## Exercise: surface energy and work function for a set of films with (11-20) faces

In the table, 12 films with (11-20) faces appear with their surface energy and work function. Each value was calculated with PBE in Quantum ESPRESSO 7.5.

| crystal | crystal structure | film | surface energy (J/m²) | work function (eV) |
|---|---|---|---|---|
| PdBi(11-20) | NiAs type | 13.0 Å | 0.668 | 4.27 |
| HfTiN2(11-20) | P-6m2 | 6.1 Å | 2.468 | 3.77 |
| AlAg(11-20) | WC type | 6.0 Å | 0.803 | 4.07 |
| TiMoC(11-20) | P3m1 | 4.5 Å | 2.931 | 3.53 |
| LaY(11-20) | P3m1 | 3.7 Å | 0.967 | 2.78 |
| MgZrN2(11-20) | R-3m | 4.8 Å | 2.740 | 3.49 |
| AgAu(11-20) | WC type | 8.8 Å | 0.855 | 4.58 |
| CoTe(11-20) | NiAs type | 5.9 Å | 0.605 | 4.64 |
| Al4CoRu(11-20) | R-3m | 8.1 Å | 1.471 | 4.43 |
| AgSnSe2(11-20) | R-3m | 6.1 Å | 0.338 | 4.65 |
| Bi(11-20) | R-3m | 11.5 Å | 0.354 | 4.23 |
| Ni2SbTe2(11-20) | P6_3/mmc | 7.8 Å | 0.700 | 4.73 |

On the whole, the surface energy was lower where the work function was larger. Comparing AgAu(11-20) with Bi(11-20) gave a counterexample. The work function of AgAu(11-20), 4.58 eV, was larger than that of Bi(11-20), 4.23 eV, whereas its surface energy, 0.855 J/m², was higher than the 0.354 J/m² found for Bi(11-20).

Likewise, Al4CoRu(11-20) did not follow the pattern. Its work function was 4.43 eV, larger than the 4.07 eV of AlAg(11-20), while its surface energy was 1.471 J/m² and thus higher than the 0.803 J/m² found for AlAg(11-20). The largest work function in the table belonged to Ni2SbTe2(11-20), at 4.73 eV, while LaY(11-20) had the smallest work function, at 2.78 eV.